## Computed change in volume per atom, density of states near the Fermi level, distance to the site's neighbours and substitution energy for hafnium-doped crystals

For 12 hafnium-doped crystals, the following table gives the change in volume per atom, density of states near the Fermi level, distance to the site's neighbours and substitution energy as calculated with r2SCAN in VASP 6.6.1.

| crystal | crystal structure | defect | change in volume (%) | DOS within 0.4 eV of the Fermi level (states/eV per atom) | mean distance to neighbours (Å) | substitution energy (eV) |
|---|---|---|---|---|---|---|
| Sc | fcc | Hf-doped, cell of 27 atoms | -0.668 | 1.7 | 3.224 | 0.118 |
| Zr2CN | R-3m | Hf-doped, cell of 28 atoms | -0.350 | 0.2 | 2.298 | -0.138 |
| ScAl | CsCl type | Hf-doped, cell of 32 atoms | -0.334 | 0.5 | 2.910 | 0.532 |
| TaNb2N3 | Amm2 | Hf-doped, cell of 30 atoms | 0.525 | 0.2 | 2.250 | -0.438 |
| Ta | bcc | Hf-doped, cell of 32 atoms | 0.545 | 1.3 | 2.919 | 0.414 |
| NbC | rock salt | Hf-doped, cell of 32 atoms | 0.605 | 0.3 | 2.258 | -0.924 |
| TiPd2 | I4/mmm | Hf-doped, cell of 27 atoms | 1.159 | 0.6 | 2.916 | -0.456 |
| CoWP | Pnma | Hf-doped, cell of 24 atoms | 1.164 | 0.6 | 2.780 | -2.029 |
| TiWC | P3m1 | Hf-doped, cell of 27 atoms | 1.370 | 0.3 | 2.191 | 0.278 |
| TaNbMo2P4 | Amm2 | Hf-doped, cell of 24 atoms | 1.819 | 0.3 | 2.555 | -1.387 |
| TiCrB4 | P6/mmm | Hf-doped, cell of 24 atoms | 2.309 | 0.3 | 2.421 | 0.384 |
| AlNi | CsCl type | Hf-doped, cell of 32 atoms | 4.392 | 0.5 | 2.686 | 3.113 |

A higher density of states near the Fermi level mostly goes with a larger distance to the site's neighbours here, although the trend is not strict. Hf-doped TiWC goes against this: its density of states near the Fermi level is higher than that of Hf-doped Zr2CN (0.3 states/eV per atom against 0.2 states/eV per atom), yet its distance to the site's neighbours is smaller (2.191 Å against 2.298 Å).

We treat the defects as neutral, with energies given for exchange of atoms with the pure elements.